Each row of the table is one of 16 crystals of space group P4mm that contain nitrogen, and the columns give the density and lattice parameter a. These values were obtained by calculation with MACE-MPA-0 in MACE.

| crystal | density (g/cm³) | a (Å) |
|---|---|---|
| Ta3W3N4 | 16.328 | 3.056 |
| Ta3Ru3N4 | 12.851 | 2.985 |
| Hf3TiCN3 | 11.624 | 3.186 |
| HfNbCr2N2 | 9.618 | 3.117 |
| Zr2HfCrN4 | 8.530 | 3.199 |
| Mn6ZnHgCN | 8.515 | 3.929 |
| Zr2HfTiN4 | 8.356 | 3.201 |
| ZrNbCN | 7.306 | 3.230 |
| Zr2VMoN4 | 7.122 | 3.144 |
| ZrTi2NbN4 | 6.499 | 3.115 |
| Zr2TiVN4 | 6.384 | 3.141 |
| Ti2HgN2 | 6.286 | 3.898 |
| YAlInN3 | 6.052 | 3.330 |
| Ba2VAsN4 | 5.798 | 4.069 |
| Ba2VPN4 | 5.611 | 3.974 |
| Y2ScAlN4 | 4.956 | 3.360 |

- As a rough rule, crystals with a higher density tend to have a smaller lattice parameter a.
- Not every pair follows this rule. Zr2HfCrN4 has a higher density than ZrTi2NbN4 (8.530 g/cm³ against 6.499 g/cm³), yet its lattice parameter a is larger: 3.199 Å against 3.115 Å.
- For Zr2TiVN4, the density is 6.384 g/cm³ and the lattice parameter a is 3.141 Å. For Ti2HgN2, the density is 6.286 g/cm³, close to that of Zr2TiVN4, but the lattice parameter a is 3.898 Å.
- Start by finding the ends of the range. Ba2VAsN4 has the largest lattice parameter a in the table, 4.069 Å, and Ta3Ru3N4 has the smallest lattice parameter a, 2.985 Å.